# Table of gap between filled and empty levels and maximum atomic spin moment, point defects in crystals that contain hafnium

Below are gap between filled and empty levels and maximum atomic spin moment of 9 point defects in crystals that contain hafnium. The values come from r2SCAN calculations run in GPAW.

```
crystal    crystal structure                      defect  gap between filled and empty levels (eV)  max. spin moment of an atom (μB)
HfGe5N8                  I-4  Al-doped, cell of 28 atoms                                      0.00                             0.038
Hf2SiGeO8                I-4  Nb-doped, cell of 24 atoms                                      1.59                             0.776
HfO2                  Pca2_1   H-doped, cell of 24 atoms                                      0.54                             0.166
Zr2HfTiO8              I-42m  Cl-doped, cell of 24 atoms                                      0.27                             0.773
HfS2                   I-42d  Nb-doped, cell of 30 atoms                                      0.43                             0.600
Hf2Si3C5                 R3m  Ta-doped, cell of 30 atoms                                      0.00                             0.168
HfSiC2                   R3m   B-doped, cell of 28 atoms                                      0.00                             0.098
HfSi2SnO8              I-4m2                    12.5% In                                      0.00                             0.071
HfSiO4              I4_1/amd  Br-doped, cell of 36 atoms                                      1.77                             0.264
```

A larger gap between filled and empty levels generally goes with a larger maximum atomic spin moment, though not in every case. H-doped HfO2 and Cl-doped Zr2HfTiO8 break the pattern. Gap between filled and empty levels: 0.54 eV for H-doped HfO2, 0.27 eV for Cl-doped Zr2HfTiO8. Maximum atomic spin moment: 0.166 μB for H-doped HfO2, 0.773 μB for Cl-doped Zr2HfTiO8, so the maximum atomic spin moment of H-doped HfO2 is smaller. For the 5 crystals that contain oxygen, the mean gap between filled and empty levels comes to 0.83 eV. The other crystals give 0.11 eV.